Calculated band gap and maximum zone-centre phonon frequency without LO shift of crystals that contain oxygen

Quantum ESPRESSO was used with vdW-DF3-opt2 to calculate the band gap and maximum zone-centre phonon frequency without LO shift of the 10 crystals that contain oxygen tabulated below.

| crystal | band gap (eV) | max. phonon at Γ, no LO shift (cm⁻¹) |
|---|---|---|
| La4O (Pm-3m) | 0.00 | 270.5 |
| La3MgO (Pm-3m) | 0.00 | 336.2 |
| Y3MgO (Pm-3m) | 0.00 | 368.9 |
| Sc3AlO (Pm-3m) | 0.00 | 502.3 |
| Ti2Pb2O5 (P4/mmm) | 0.00 | 522.5 |
| Sr2SiO4 (I4/mmm) | 4.19 | 611.7 |
| SiPb2O4 (I4/mmm) | 1.48 | 634.8 |
| Cd2SiO4 (I4/mmm) | 0.61 | 791.1 |
| SiO2 (CdI2 type) | 5.98 | 828.4 |
| CO (P2_13) | 5.76 | 2115.9 |

There is a broad tendency for a higher maximum zone-centre phonon frequency without LO shift to go with a larger band gap. Cd2SiO4 and Sr2SiO4 go against this tendency. The maximum zone-centre phonon frequency without LO shift of Cd2SiO4 is higher (791.1 cm⁻¹ compared with 611.7 cm⁻¹), but its band gap, at 0.61 eV, is smaller than the 4.19 eV of Sr2SiO4.